**Crystals of space group Fmmm with their calculated maximum atomic spin moments**

Below are 20 crystals of space group Fmmm with their maximum atomic spin moments. The values come from PBEsol calculations run in the unnamed plane-wave code. The mean atomic mass is not a calculated result. It follows from the chemical formula.

```
crystal,max. spin moment of an atom (μB),mean atomic mass (u)
Mn2Fe3Pd7,3.599,85
Nd2MnO4,3.069,58
MnCu3O4,3.011,39
Mn3CuO4,2.908,37
MnFe4Co6Ni4Pd,2.893,61
Cr2Pd3Pt3,2.690,126
Mn2Fe3Ni7,2.638,57
FeNi,2.587,57
Fe2Co,2.462,57
VZn3,2.007,62
Al2Co3Pt3,1.563,102
Al2Co3Ag3,1.234,69
Al2Co3Au3,1.212,103
MnCoB,1.048,42
Al2Co3Cu3,1.042,53
HfTi3Mn4,0.943,68
NbMnB,0.857,53
Al2Ni3Pt3,0.348,102
Ti3Mn4Mo,0.347,57
NiCu3O4,0.287,39
```

Among these crystals, Mn2Fe3Pd7 has the largest maximum atomic spin moment (3.599 μB) and NiCu3O4 the smallest maximum atomic spin moment (0.287 μB). Knowing the maximum atomic spin moment of a crystal here says little about its mean atomic mass. Consider Al2Co3Cu3 1.042 μB, Al2Co3Ag3 1.234 μB, Al2Co3Au3 1.212 μB. Going down the group, the maximum atomic spin moment changes without a single direction. With 0.348 μB and 0.347 μB, Al2Ni3Pt3 and Ti3Mn4Mo have almost equal maximum atomic spin moments. Their mean atomic masses, 102 u and 57 u, are clearly apart. Taken as a group, the 3 crystals that contain palladium have a mean maximum atomic spin moment of 3.061 μB. The remaining crystals have a mean of 1.621 μB.